**Crystals of space group Pmn2_1: band gaps**

I calculated the band gaps of 14 crystals of space group Pmn2_1 with HSEsol in VASP 6.6.1, and the table below lists the results. The geometries come from an earlier relaxation with PBE. The column with mean atomic mass is taken from the formula, not from any calculation.

\begin{tabular}{lrr}
\hline
crystal & band gap (eV) & mean atomic mass (u) \\
\hline
Li3PO4 & 7.6 & 14.47 \\
Li3AsO4 & 6.0 & 19.97 \\
TiSiO4 & 3.1 & 23.32 \\
TiVO4 & 2.4 & 27.13 \\
Li3TaO4 & 6.7 & 33.22 \\
ZrTiO4 & 3.6 & 33.85 \\
MgZn3O4 & 2.7 & 35.56 \\
LiAgF2 & 2.9 & 38.20 \\
HfTiO4 & 4.9 & 48.39 \\
HfNF & 3.8 & 70.50 \\
MgMnTe2 & 2.3 & 83.61 \\
MgZnTe2 & 2.3 & 86.22 \\
FeTeSe & 1.3 & 87.47 \\
In2TeS & 1.7 & 97.32 \\
\hline
\end{tabular}

There is a tendency for the band gap to be smaller in crystals whose mean atomic mass is higher, but it does not hold for every pair. An exception I find is HfTiO4, whose mean atomic mass (48.39 u) is higher than that of TiVO4 (27.13 u) while its band gap (4.9 eV) is larger than that of TiVO4 (2.4 eV).

Li3TaO4 and ZrTiO4 are almost equal in mean atomic mass, at 33.22 u and 33.85 u. Their band gaps, 6.7 eV and 3.6 eV, are not. Mean band gap: 5.8 eV over the 4 crystals that contain lithium, 2.8 eV over the rest. The band gap ranges from 1.3 eV for FeTeSe to 7.6 eV for Li3PO4.